For 10 crystals that contain oxygen, the effective electron mass, effective hole mass, formation energy and mean nearest-neighbour distance were calculated with PBEsol using Quantum ESPRESSO, and the results are given below.

```
crystal	structure	electron mass (mₑ)	hole mass (mₑ)	formation energy (eV/atom)	mean nearest-neighbour distance (Å)
MgZn3O4	P3m1	0.199	0.629	-1.773	1.9706
Mg2Zn5CdO8	P1	0.192	0.662	-1.705	1.9792
Mg2ZnO3	I4/mmm	0.291	0.833	-2.316	2.1059
Nb2SbAsO8	P1	1.405	1.019	-2.089	1.9055
Ca3Ti2SnO9	Cmmm	1.204	1.201	-2.855	2.0476
SrCaTi2O6	Amm2	0.633	1.226	-3.242	2.0063
SiGeSn2O8	Imm2	0.238	1.370	-1.928	1.8610
Si2GePbO8	P3m1	0.576	2.303	-1.760	1.6794
ScNbSi2O8	I-4m2	1.878	2.450	-2.996	1.7024
ScNbO4	Pc	1.621	3.562	-3.170	1.9772
```

The formation energy of Mg2Zn5CdO8, -1.705 eV/atom, is the highest value in the table, and that of SrCaTi2O6, -3.242 eV/atom, is the lowest. The formation energy and the effective electron mass tend to move in opposite directions: a higher formation energy usually goes with a smaller effective electron mass. Nb2SbAsO8 goes against this tendency: its formation energy is higher than that of SrCaTi2O6 (-2.089 eV/atom against -3.242 eV/atom), yet its effective electron mass is larger (1.405 mₑ against 0.633 mₑ). The tendency also fails for Si2GePbO8 and SiGeSn2O8. Although Si2GePbO8 has the higher formation energy, -1.760 eV/atom against -1.928 eV/atom for SiGeSn2O8, its effective electron mass of 0.576 mₑ is larger than that of SiGeSn2O8, which is 0.238 mₑ. For the 3 crystals that contain zinc, the mean formation energy comes to -1.931 eV/atom. The remaining crystals have a mean of -2.577 eV/atom.